Here are 17 germanium vacancies with their density of states near the Fermi level and defect formation energy. Every value was computed with r2SCAN, and the runs were done in GPAW.

| crystal | crystal structure | defect | DOS within 0.4 eV of the Fermi level (states/eV per atom) | defect formation energy (eV) |
|---|---|---|---|---|
| Ge5Sn | P3m1 | Ge vacancy (site 5 of 5), cell of 23 atoms | 0.20 | 1.660 |
| HfTiSi3Ge | Cm | Ge vacancy (next to 4 Hf, 2 Si and 2 Ti), cell of 23 atoms | 0.28 | 0.749 |
| SiGe | C2/c | Ge vacancy, cell of 31 atoms | 0.18 | 1.887 |
| Ca2Pd3Ge | R-3m | Ge vacancy, cell of 23 atoms | 0.36 | 2.635 |
| Ge | Ia-3 | Ge vacancy, cell of 31 atoms | 0.20 | 1.519 |
| Nb2Mo2Si5Ge3 | Amm2 | Ge vacancy (site 3 of 3), cell of 35 atoms | 0.36 | 2.626 |
| Ge11Pb | P3m1 | Ge vacancy (site 5 of 11), cell of 47 atoms | 0.13 | 2.449 |
| Ge2PbC3 | P3m1 | Ge vacancy (site 2 of 2), cell of 23 atoms | 0.27 | 3.975 |
| TaGe2 | P6_222 | Ge vacancy, cell of 26 atoms | 0.31 | 1.164 |
| WMoSi2Ge2 | P4mm | Ge vacancy (next to 1 Mo, 5 Si and 4 W), cell of 23 atoms | 0.36 | 2.214 |
| Pt4SiGe | Cmmm | Ge vacancy, cell of 23 atoms | 0.31 | 1.946 |
| BaAlGe | P-6m2 | Ge vacancy, cell of 23 atoms | 0.55 | 2.602 |
| Ge3C | P-6m2 | Ge vacancy (site 3 of 3), cell of 31 atoms | 0.20 | 0.305 |
| Si4GeC | P3m1 | Ge vacancy, cell of 23 atoms | 0.18 | 3.385 |
| Ge7C | P-43m | Ge vacancy (next to 4 Ge), cell of 31 atoms | 0.23 | 1.993 |
| SiGe2C | P-4m2 | Ge vacancy, cell of 31 atoms | 0.19 | 1.758 |
| GeSb2Te4 | R-3m | Ge vacancy, cell of 27 atoms | 0.41 | 0.470 |

We see no clear connection between the density of states near the Fermi level and the defect formation energy across these crystals. Among these crystals, the Ge vacancy in BaAlGe has the highest density of states near the Fermi level, at 0.55 states/eV per atom, while the Ge vacancy in Ge11Pb has the lowest density of states near the Fermi level, at 0.13 states/eV per atom.